We calculated density, mean nearest-neighbour distance and band gap for 8 crystals that contain selenium with PBEsol, running VASP 6.6.1. The values follow. Mean atomic mass needs no calculation and is derived from the formula.

| crystal | density (g/cm³) | mean nearest-neighbour distance (Å) | band gap (eV) | mean atomic mass (u) |
|---|---|---|---|---|
| Zn3Be2Se2S3 (R3m) | 4.23 | 2.261 | 2.01 | 46.8 |
| Mg2ZnHgSe4 (Cm) | 5.06 | 2.519 | 0.93 | 78.8 |
| Cd5PbSe4S2 (Cm) | 5.58 | 2.601 | 0.69 | 95.8 |
| SnSe (Pnma) | 6.39 | 2.766 | 0.00 | 98.8 |
| MgHg7Se2S6 (P3m1) | 7.11 | 2.543 | 0.00 | 111.2 |
| Cd2Pb4TeSe4S (Amm2) | 7.81 | 2.806 | 0.00 | 127.4 |
| Zr2SeS (Imm2) | 6.62 | 2.655 | 0.00 | 73.4 |
| GaInSe3 (P6_3/mmc) | 5.69 | 2.582 | 0.00 | 84.3 |

- The mean nearest-neighbour distance is largest for Cd2Pb4TeSe4S and smallest for Zn3Be2Se2S3.
- Broadly, mean nearest-neighbour distance rises with density.
- The tendency fails for MgHg7Se2S6 and Cd5PbSe4S2: density 7.11 g/cm³ against 5.58 g/cm³, mean nearest-neighbour distance 2.543 Å against 2.601 Å. The crystal with the higher density, MgHg7Se2S6, has the smaller mean nearest-neighbour distance.